This table holds ionisation energy, minimum direct gap and electron affinity for 9 films that contain oxygen. The values come from vdW-DF2 calculations in SIESTA. Geometries were relaxed with PBEsol in a preceding step.

\begin{tabular}{lrrrrr}
\hline
crystal & crystal structure & film & ionisation energy (eV) & minimum direct gap (eV) & electron affinity (eV) \\
\hline
Ga2O3(100) & C2/m & 6.0 Å & 7.41 & 2.140 & 5.3 \\
CdSnO3(0001) & R-3 & 20.0 Å & 6.61 & 1.360 & 5.3 \\
MgGeO3(001) & C2/c & 7.6 Å & 6.74 & 1.658 & 5.1 \\
LuVO4(001) & I4\_1/a & 8.2 Å & 7.65 & 2.553 & 5.1 \\
Pb2O3(010) & Cmcm & 22.2 Å & 5.34 & 1.163 & 4.3 \\
YTaO4(010) & P2/c & 16.3 Å & 7.77 & 4.199 & 3.7 \\
ZrHfO4(001) & P2\_1/c & 8.0 Å & 6.49 & 3.174 & 3.3 \\
Sc2O3(0001) & R-3c & 4.7 Å & 4.08 & 2.789 & 1.7 \\
Mg5ZnO6(100) & C2/m & 19.0 Å & 5.23 & 3.698 & 1.7 \\
\hline
\end{tabular}

Where the electron affinity is larger, the minimum direct gap is mostly smaller. Compare Ga2O3(100) and Pb2O3(010): the electron affinity is 5.3 eV against 4.3 eV, the minimum direct gap 2.140 eV against 1.163 eV, so Ga2O3(100) combines a larger electron affinity with a minimum direct gap that is larger. The largest minimum direct gap belongs to YTaO4(010), the smallest to Pb2O3(010).